This entry gives the calculated mean nearest-neighbour distance and density for 9 crystals of space group Cmcm, obtained with PET-MAD-S 1.6 in UPET. The mean atomic mass does not come from the calculations. It follows from the formula.

```json
[
  {"crystal": "LaNi", "mean atomic mass (u)": 98.8, "mean nearest-neighbour distance (Å)": 2.80, "density (g/cm³)": 7.38},
  {"crystal": "ReBiO4", "mean atomic mass (u)": 76.5, "mean nearest-neighbour distance (Å)": 1.99, "density (g/cm³)": 9.60},
  {"crystal": "ZrTiGe", "mean atomic mass (u)": 70.6, "mean nearest-neighbour distance (Å)": 2.67, "density (g/cm³)": 6.35},
  {"crystal": "Al3Sb2As", "mean atomic mass (u)": 66.6, "mean nearest-neighbour distance (Å)": 2.69, "density (g/cm³)": 5.09},
  {"crystal": "Ti3Sn", "mean atomic mass (u)": 65.6, "mean nearest-neighbour distance (Å)": 2.90, "density (g/cm³)": 6.06},
  {"crystal": "SrSi", "mean atomic mass (u)": 57.9, "mean nearest-neighbour distance (Å)": 2.88, "density (g/cm³)": 3.46},
  {"crystal": "MnBiO4", "mean atomic mass (u)": 54.7, "mean nearest-neighbour distance (Å)": 1.90, "density (g/cm³)": 7.94},
  {"crystal": "TaVO5", "mean atomic mass (u)": 44.6, "mean nearest-neighbour distance (Å)": 1.81, "density (g/cm³)": 4.64},
  {"crystal": "MgAl2", "mean atomic mass (u)": 26.1, "mean nearest-neighbour distance (Å)": 2.88, "density (g/cm³)": 2.44}
]
```

The table shows a tendency for the mean atomic mass to be higher when the density is higher. One exception involves MnBiO4 and Al3Sb2As. The density of MnBiO4 (7.94 g/cm³) exceeds that of Al3Sb2As (5.09 g/cm³), while its mean atomic mass (54.7 u) is lower than that of Al3Sb2As (66.6 u). The lower density of Al3Sb2As compared with MnBiO4 comes from the volume per atom, 21.7 Å³ against 11.4 Å³. This outweighs the heavier atoms of Al3Sb2As.